This entry covers 7 crystals of space group Fm-3m that contain oxygen. Their lattice parameter a and band gap were calculated with AM05, using Quantum ESPRESSO. The mean atomic mass is given for reference. It follows from the formula alone.

| crystal | a (Å) | mean atomic mass (u) | band gap (eV) |
|---|---|---|---|
| Sr2VReO6 | 7.76 | 50.84 | 0.000 |
| BaSrTi2O6 | 7.89 | 41.67 | 1.816 |
| KLaTi2O6 | 7.78 | 36.97 | 1.820 |
| KLaZr2O6 | 8.26 | 45.64 | 2.503 |
| KLaHf2O6 | 8.19 | 63.10 | 2.670 |
| Ba2TiSnO6 | 8.12 | 53.72 | 2.871 |
| Ba2CdWO6 | 8.35 | 66.69 | 3.137 |

Ba2CdWO6 has the largest band gap in the table, at 3.137 eV. Sr2VReO6 has the smallest, at 0.000 eV. Crystals with a larger band gap mostly have a larger lattice parameter a as well. The tendency has exceptions. Ba2TiSnO6 and KLaZr2O6 do not fit the tendency. The band gap is 2.871 eV for Ba2TiSnO6 and 2.503 eV for KLaZr2O6. The lattice parameter a is 8.12 Å for Ba2TiSnO6 and 8.26 Å for KLaZr2O6, so the lattice parameter a of Ba2TiSnO6 is smaller. In the series KLaTi2O6 1.820 eV, KLaZr2O6 2.503 eV, KLaHf2O6 2.670 eV, one element moves down its group of the periodic table. The band gap rises at each step.